### Table of formation energy, minimum direct gap and density, crystals that contain lithium

The table lists formation energy, minimum direct gap and density for 14 crystals that contain lithium. All values were calculated with PBE in VASP.

```
crystal              formation energy (eV/atom)  minimum direct gap (eV)  density (g/cm³)
Li2As3 (C2/m)                           −0.2779                     0.56              3.5
Li2AgSb (Cmcm)                          −0.4241                     0.20              4.9
LiInTe2 (I-42d)                         −0.6358                     1.39              4.6
NaLiTa2S6 (R3)                          −0.9352                     1.08              4.7
LiCuO (Cmcm)                            −1.1297                     1.34              3.6
Li6NCl3 (I4/m)                          −1.2399                     2.60              1.7
Na3LiI4 (P-43m)                         −1.3223                     3.83              2.9
Li6S2ICl (P4/mmm)                       −1.3266                     3.72              2.2
Li4BrCl3 (Cmmm)                         −1.7774                     5.42              2.5
Li2Ga2SiGe3O12 (P1)                     −1.9504                     3.19              4.3
Li2TaSbO6 (P4/m)                        −2.0878                     2.45              5.9
CsLiMoO4 (I-4)                          −2.2365                     4.51              3.3
LiZrHfBiO6 (I-4)                        −2.5777                     2.30              7.2
LiTaO3 (C2/c)                           −2.6845                     4.20              6.3
```

A higher formation energy mostly goes with a smaller minimum direct gap. Compare Na3LiI4 and LiZrHfBiO6. For Na3LiI4, the formation energy is −1.3223 eV/atom, for LiZrHfBiO6 it is −2.5777 eV/atom. So the formation energy of Na3LiI4 is higher. But the minimum direct gap of Na3LiI4, 3.83 eV, is larger than that of LiZrHfBiO6, 2.30 eV.

Li2As3 has the highest formation energy in the table, −0.2779 eV/atom. The lowest formation energy belongs to LiTaO3, with −2.6845 eV/atom. Of the crystals in the table, 6 contain oxygen. Mean formation energy of this group: −2.1111 eV/atom. Mean formation energy of the others: −0.9924 eV/atom.

Compared with measurement, PBE usually overestimates volumes slightly. Densities are underestimated slightly as a result.